We run the unnamed code with PBEsol on 6 crystals that contain lutetium and report their calculated Poisson's ratio and elastic constant C44 in the table.

```
crystal              Poisson's ratio  C44 (GPa)
LuGaO3 (P6_3cm)               0.3001        107
LuAu2 (I4/mmm)                0.3275         51
CsLuS2 (R-3m)                 0.2405         29
LuAl3 (Cu3Au type)            0.1806         73
LuAl2 (cubic Laves)           0.1936         64
Lu5Sn3 (P6_3/mcm)             0.2186         47
```

The Poisson's ratio ranges from 0.1806 for LuAl3 to 0.3275 for LuAu2. We find no clear link between the Poisson's ratio and the elastic constant C44 in this set.